The table below gives the density and Poisson's ratio of 8 crystals of space group F-43m. All values were obtained from MACE-MPA-0 calculations carried out in MACE 0.3.16.

```
crystal     density (g/cm³)  Poisson's ratio
CsRbPtCl6             3.547             0.24
BaSrHfTiO6            6.691             0.25
Si8Ge7C               3.812             0.27
MnAlFeNi              6.879             0.29
NbCo4W               11.470             0.34
Zn4TeO7               5.023             0.36
NiAg2Sn               9.556             0.42
Nb2AlCo               7.321             0.46
```

The density and the Poisson's ratio broadly increase together across the table. MnAlFeNi and Zn4TeO7 depart from this pattern: with 6.879 g/cm³ against 5.023 g/cm³, MnAlFeNi has the higher density, yet its Poisson's ratio of 0.29 is lower than the 0.36 found for Zn4TeO7. Values of the Poisson's ratio range from 0.24 for CsRbPtCl6 to 0.46 for Nb2AlCo.